## Crystals that contain boron: band gaps

Using GPAW and LDA, the band gaps were calculated for 14 crystals that contain boron. The results are tabulated below. All calculations start from structures relaxed with rev-vdW-DF2. The mean atomic mass given in the table is derived from the composition alone.

| crystal | mean atomic mass (u) | band gap (eV) |
|---|---|---|
| InB5As6 (Amm2) | 52 | 0.00 |
| AlB5As6 (Amm2) | 44 | 0.00 |
| AlB5As6 (Pm) | 44 | 0.49 |
| Ga3B3As2N4 (P-6m2) | 37 | 0.00 |
| GaB5As2N4 (P3m1) | 27 | 0.00 |
| AlBP2 (P-6m2) | 25 | 0.00 |
| ScBN2 (P3m1) | 21 | 2.17 |
| B7SbN8 (Amm2) | 19 | 0.00 |
| AlB5P3N3 (P-6m2) | 18 | 0.51 |
| Al2BN3 (Amm2) | 18 | 2.62 |
| B2PN (Pmm2) | 17 | 1.21 |
| AlBN2 (C2/m) | 16 | 3.03 |
| Al3B5N8 (C2) | 15 | 2.87 |
| BN (zinc blende) | 12 | 4.40 |

Averaged over the 5 crystals that contain arsenic, the band gap is 0.10 eV. The remaining crystals average 1.87 eV. There is a general tendency for the mean atomic mass to decrease as the band gap increases, with some departures from it. A case that does not fit is the comparison of AlB5As6 (Pm) (band gap 0.49 eV, mean atomic mass 44 u) with AlBP2 (band gap 0.00 eV, mean atomic mass 25 u), where the larger band gap is accompanied by a higher mean atomic mass.